## Table: densities of states near the Fermi level for crystals that contain aluminium

Below are 9 crystals that contain aluminium with their densities of states near the Fermi level, as calculated in GPAW with LDA. All geometries were relaxed with PBEsol beforehand. The mean atomic mass is simply derived from the formula, so it does not depend on the calculations.

\begin{tabular}{lrr}
\hline
crystal & mean atomic mass (u) & DOS within 0.2 eV of the Fermi level (states/eV per atom) \\
\hline
AlAuTe2 (P3m1) & 119.79 & 0.27 \\
AlCuPt (Imma) & 95.20 & 0.37 \\
Al2CuIr (P4/mmm) & 77.43 & 0.27 \\
TiTaAlC (P-3m1) & 66.95 & 0.27 \\
Al2SbAs (Pmm2) & 62.66 & 0.33 \\
AlMoSi (P3\_212) & 50.34 & 0.52 \\
Al4NiCu3 (P4/mmm) & 44.66 & 0.23 \\
AlNi (CsCl type) & 42.84 & 0.41 \\
Al3Cu2 (P-3m1) & 41.61 & 0.26 \\
\hline
\end{tabular}

The highest density of states near the Fermi level in the table belongs to AlMoSi (0.52 states/eV per atom), the lowest density of states near the Fermi level to Al4NiCu3 (0.23 states/eV per atom). There is no clear pattern linking the density of states near the Fermi level to the mean atomic mass in this table.